What follows is a table of density of states near the Fermi level and formation energy for 13 crystals of three elements, computed with r2SCAN in VASP. The column for mean atomic mass doesn't depend on the calculations at all, only on the formula.

```
crystal    structure  DOS within 0.2 eV of the Fermi level (states/eV per atom)  mean atomic mass (u)  formation energy (eV/atom)
ZnPbTe2         R-3m                                                      0.112                131.94                     -0.3343
BaNiS3      P6_3/mmc                                                      0.150                 58.44                     -1.1173
B4SbN3            Cm                                                      0.203                 25.88                     -0.3561
TiAl6Mo         Cmmm                                                      0.223                 38.21                     -0.4148
AlCu2Au      Heusler                                                      0.248                 87.76                     -0.1815
LaAlPb        I4_1md                                                      0.346                124.36                     -0.5202
Au3AsSe4       I-42m                                                      0.375                122.71                      0.0720
SrNb2C2         P2/m                                                      0.461                 59.49                     -0.0332
HfTi4N4         I4/m                                                      0.477                 47.33                     -1.8075
Ti3NO2         P-3m1                                                      0.534                 31.60                     -2.3975
Ni3Ag2Sn2         Cm                                                      0.591                 89.89                      0.0794
Sc3AlCu2      P4/mmm                                                      0.596                 48.16                     -0.3584
Al5CoRu4      P4/mmm                                                      0.672                 59.81                     -0.6884
```

In this table, density of states near the Fermi level and mean atomic mass don't appear to be related in any clear way. Of all entries, Al5CoRu4 shows the highest density of states near the Fermi level, 0.672 states/eV per atom, and ZnPbTe2 the lowest, 0.112 states/eV per atom.